# Computed band gap, surface energy, electron affinity and ionisation energy for a set of films that contain gallium

For 8 films that contain gallium, we report the band gap, surface energy, electron affinity and ionisation energy as obtained from calculations with PBE, run in SIESTA.

```
crystal           crystal structure    film  band gap (eV)  surface energy (J/m²)  electron affinity (eV)  ionisation energy (eV)
BaGa2As2(010)                P2_1/c  10.1 Å           0.60                    0.8                     3.3                    3.87
GaAlP2(11-20)                  P3m1   5.8 Å           1.17                    0.8                     4.5                    5.62
Ga2In3As2P3(010)                 Cm   8.3 Å           1.31                    0.5                     3.7                    5.04
GaP(11-20)                 wurtzite   9.7 Å           1.63                    0.7                     3.8                    5.38
Al5GaN6(10-10)                 P31m   4.7 Å           1.94                    2.5                     3.4                    5.38
AgGaS2(110)                   I-42d   6.1 Å           1.99                    0.4                     4.0                    5.99
Ga2O3(0001)                    R-3c   4.5 Å           2.30                    1.1                     3.9                    6.17
ScGaO3(100)                    C2/m   6.3 Å           3.55                    0.5                     3.0                    6.54
```

A larger band gap mostly goes together with a higher ionisation energy in this set, with some exceptions. Set against GaAlP2(11-20), GaP(11-20) breaks the pattern: with 1.63 eV its band gap is larger than the 1.17 eV of GaAlP2(11-20), but with 5.38 eV its ionisation energy is lower than the 5.62 eV of GaAlP2(11-20). The band gap ranges from 0.60 eV for BaGa2As2(010) up to 3.55 eV for ScGaO3(100).